This table lists the defect formation energy, maximum shift of a host atom and maximum gap near the Fermi level of 15 point defects in crystals that contain silicon. We calculate all values with r2SCAN in the unnamed code.

| crystal | crystal structure | defect | defect formation energy (eV) | max. shift of a host atom (Å) | max. gap near the Fermi level (eV) |
|---|---|---|---|---|---|
| SiGe5N8 | I-4 | N interstitial, cell of 29 atoms | 4.19 | 0.59 | 0.8 |
| SiC | P6_3mc | Co interstitial, cell of 73 atoms | 5.39 | 0.12 | 0.9 |
| YScSi2O7 | C2/m | O vacancy (site 5 of 5), cell of 43 atoms | 6.23 | 0.22 | 3.3 |
| YSiTe3 | – | Si-on-Te antisite, sheet, cell of 40 atoms | 3.38 | 0.09 | 1.0 |
| SiSn | zinc blende | Si-on-Sn antisite, cell of 32 atoms | -0.28 | 0.19 | 0.7 |
| Si6Ge3Sn | Imm2 | O interstitial, cell of 31 atoms | -3.09 | 0.43 | 0.3 |
| SiGeSn2O8 | Cmm2 | O vacancy (site 3 of 4), cell of 23 atoms | 4.20 | 0.33 | 1.9 |
| Si9Ge | Cm | Ge interstitial, cell of 31 atoms | 4.49 | 0.20 | 0.7 |
| SiGe2Sn | P-4m2 | Sn-on-Ge antisite, cell of 32 atoms | 0.30 | 0.13 | 0.2 |
| Si5SnC6 | P3m1 | Si-on-Sn antisite, cell of 48 atoms | -3.43 | 0.23 | 1.6 |
| Si3Ge3N8 | Imm2 | N vacancy (site 4 of 4), cell of 27 atoms | 4.70 | 0.13 | 1.0 |
| In2SiGeO7 | Cm | O vacancy (site 4 of 5), cell of 32 atoms | 5.67 | 0.22 | 2.0 |
| LaTaSi2O8 | I-4m2 | La vacancy, cell of 47 atoms | 15.29 | 0.17 | 3.5 |
| SiO2 | C2 | Cu interstitial, cell of 37 atoms | 3.70 | 0.14 | 1.1 |
| SiS | – | S vacancy, sheet, cell of 47 atoms | 1.34 | 0.39 | 0.5 |

Across these crystals, the maximum shift of a host atom and the defect formation energy do not relate in any obvious pattern. The maximum shift of a host atom ranges from 0.09 Å for the Si-on-Te antisite in YSiTe3 to 0.59 Å for the N interstitial in SiGe5N8.